Crystals of space group P3m1, calculated formation energy and volume per atom

Listed are 14 crystals of space group P3m1 with their formation energy and volume per atom, all computed at the PBE+D3(BJ) level in Quantum ESPRESSO.

```json
[
  {"crystal": "Zn6SeS5", "formation energy (eV/atom)": -0.8306, "volume per atom (Å³)": 19.89},
  {"crystal": "Cd6SeS5", "formation energy (eV/atom)": -0.6547, "volume per atom (Å³)": 25.76},
  {"crystal": "Al4TeSeS2", "formation energy (eV/atom)": -0.6445, "volume per atom (Å³)": 24.26},
  {"crystal": "Li4Ga4Se7S", "formation energy (eV/atom)": -0.6296, "volume per atom (Å³)": 22.80},
  {"crystal": "Ga4Se3S", "formation energy (eV/atom)": -0.5936, "volume per atom (Å³)": 23.67},
  {"crystal": "GaIn3Se2S2", "formation energy (eV/atom)": -0.5323, "volume per atom (Å³)": 26.32},
  {"crystal": "Ga2B4AsN5", "formation energy (eV/atom)": -0.4732, "volume per atom (Å³)": 10.76},
  {"crystal": "In4TeSeS2", "formation energy (eV/atom)": -0.4572, "volume per atom (Å³)": 28.91},
  {"crystal": "Bi6TeSe5", "formation energy (eV/atom)": -0.3096, "volume per atom (Å³)": 29.70},
  {"crystal": "Sn4Te3SeS4", "formation energy (eV/atom)": -0.2911, "volume per atom (Å³)": 25.88},
  {"crystal": "In2Se3", "formation energy (eV/atom)": -0.2104, "volume per atom (Å³)": 29.51},
  {"crystal": "Hg6SeS5", "formation energy (eV/atom)": -0.1854, "volume per atom (Å³)": 26.54},
  {"crystal": "BiSb5Te5Se", "formation energy (eV/atom)": -0.1336, "volume per atom (Å³)": 30.74},
  {"crystal": "BiSbTe", "formation energy (eV/atom)": -0.0903, "volume per atom (Å³)": 32.31}
]
```

The largest volume per atom belongs to BiSbTe (32.31 Å³), the smallest volume per atom to Ga2B4AsN5 (10.76 Å³). The formation energy mostly follows the volume per atom, being higher in crystals whose volume per atom is larger. Cd6SeS5 is an exception: its volume per atom is larger than that of Ga2B4AsN5 (25.76 Å³ against 10.76 Å³), yet its formation energy is lower (-0.6547 eV/atom against -0.4732 eV/atom).